Calculated mean nearest-neighbour distance and formation energy for crystals that contain bismuth

Below, the mean nearest-neighbour distance and formation energy of 10 crystals that contain bismuth are shown. These values were obtained from MACE-MPA-0+D3(BJ) calculations in MACE. The mean atomic mass is not a result of the calculations. It follows from the formula.

\begin{tabular}{lrrr}
\hline
crystal & mean atomic mass (u) & mean nearest-neighbour distance (Å) & formation energy (eV/atom) \\
\hline
AlInBi2 (F-43m) & 139.9 & 2.80 & 0.1386 \\
BiSI (Pnma) & 122.6 & 2.83 & -0.6738 \\
Ba2Ca2BiSbS (I4mm) & 102.5 & 3.00 & -1.3968 \\
BiBrO (P4/nmm) & 101.6 & 2.62 & -1.4553 \\
CuBiCl2O (Cmcm) & 71.9 & 2.34 & -0.9071 \\
ScBiSO2 (I4mm) & 63.6 & 2.33 & -2.1399 \\
KYTaBiO6 (P4mm) & 61.4 & 2.17 & -2.5794 \\
GaIn2BiO6 (R3) & 60.4 & 2.09 & -1.7483 \\
KHfTiBiO6 (F-43m) & 57.0 & 2.13 & -2.6782 \\
LaAl2BiO6 (P-3m1) & 49.8 & 1.97 & -2.7316 \\
\hline
\end{tabular}

Crystals with a larger mean nearest-neighbour distance mostly have a higher mean atomic mass as well. This is a tendency, not a strict rule. One exception is Ba2Ca2BiSbS compared with AlInBi2: Ba2Ca2BiSbS has the larger mean nearest-neighbour distance of the two (3.00 Å against 2.80 Å), yet its mean atomic mass is lower (102.5 u against 139.9 u). It cannot be concluded from calculations of this kind that every crystal listed can be made. Some of them exist only on paper.